# Calculated defect formation energy and maximum shift of a host atom of point defects in crystals that contain tin

I ran PBEsol calculations in VASP 6.6.1 for 12 point defects in crystals that contain tin. The table gives the resulting defect formation energy and maximum shift of a host atom for each of them.

\begin{tabular}{lrrrr}
\hline
crystal & crystal structure & defect & defect formation energy (eV) & max. shift of a host atom (Å) \\
\hline
Si5SnN8 & Pm & Si vacancy (site 2 of 5), cell of 27 atoms & 7.25 & 1.510 \\
TaSnS2 & P6\_3/mmc & Ta vacancy, cell of 31 atoms & 5.03 & 0.120 \\
Ba2ZrSnO6 & P4/mmm & Cu interstitial, cell of 31 atoms & 4.64 & 0.454 \\
Sc4SnO8 & C2/m & O vacancy (next to 2 Sc and 1 Sn), cell of 25 atoms & 4.54 & 0.270 \\
RbKSn2O3 & R-3m & O vacancy, +1\% biaxial strain in the (0001) plane, cell of 27 atoms & 4.08 & 0.213 \\
TiSnPb2O6 & I4mm & O vacancy (site 2 of 3), cell of 29 atoms & 3.10 & 0.631 \\
Sc2Ni2Sn & P4/mbm & Sn vacancy, cell of 29 atoms & 3.08 & 0.134 \\
Cu2ZnSnS4 & I-42m & S interstitial, cell of 33 atoms & 1.98 & 0.801 \\
TiSn3SeS7 & Cm & Se-on-Sn antisite (next to 6 S), cell of 24 atoms & 1.76 & 0.093 \\
Ni2AuSn & Heusler & Au vacancy, cell of 31 atoms & 1.14 & 0.056 \\
SnPb4Te5 & C2/m & Sn-on-Pb antisite (site 1 of 2), cell of 30 atoms & 0.20 & 0.063 \\
SiGe4SnN8 & C2/m & Si-on-Ge antisite (6-fold site), cell of 28 atoms & -2.26 & 0.072 \\
\hline
\end{tabular}

Of all entries, the Si vacancy in Si5SnN8 has the highest defect formation energy, at 7.25 eV, and the Si-on-Ge antisite in SiGe4SnN8 the lowest, at -2.26 eV. As a rule, where the maximum shift of a host atom is larger, the defect formation energy is higher too. Not every pair fits. The defect formation energy of the S interstitial in Cu2ZnSnS4 is lower than that of the Ta vacancy in TaSnS2 (1.98 eV against 5.03 eV), although the maximum shift of a host atom of the S interstitial in Cu2ZnSnS4 is larger (0.801 Å against 0.120 Å).